The following table collects calculated values of the mean nearest-neighbour distance and bulk modulus for 10 crystals that contain gallium. Each value was obtained with r2SCAN+rVV10, as implemented in the unnamed plane-wave code.

| crystal | mean nearest-neighbour distance (Å) | bulk modulus (GPa) |
|---|---|---|
| AlGaBi2 (P-4m2) | 2.74 | 45.6 |
| GaInSb2 (P3m1) | 2.70 | 49.3 |
| GaInAs2 (Amm2) | 2.50 | 66.1 |
| Ga3InSe3S (P3m1) | 2.47 | 31.4 |
| Ga2Te2S (Cc) | 2.43 | 31.6 |
| GaInP2 (P3m1) | 2.41 | 77.4 |
| GaAlP2 (P-4m2) | 2.36 | 91.0 |
| YGaInN3 (P3m1) | 2.27 | 190.7 |
| Sc3GaN4 (Pmmm) | 2.19 | 218.7 |
| GaAlN2 (P3m1) | 1.90 | 207.2 |

Where the mean nearest-neighbour distance is larger, the bulk modulus is mostly lower. The tendency does not hold for AlGaBi2 and Ga3InSe3S. Of the two, AlGaBi2 has the larger mean nearest-neighbour distance, at 2.74 Å compared with 2.47 Å. Its bulk modulus, however, is higher: 45.6 GPa compared with 31.4 GPa. GaInSb2 and Ga2Te2S form a second exception. GaInSb2 has the larger mean nearest-neighbour distance of the two, at 2.70 Å against 2.43 Å. Its bulk modulus, however, is higher than that of Ga2Te2S, at 49.3 GPa against 31.6 GPa.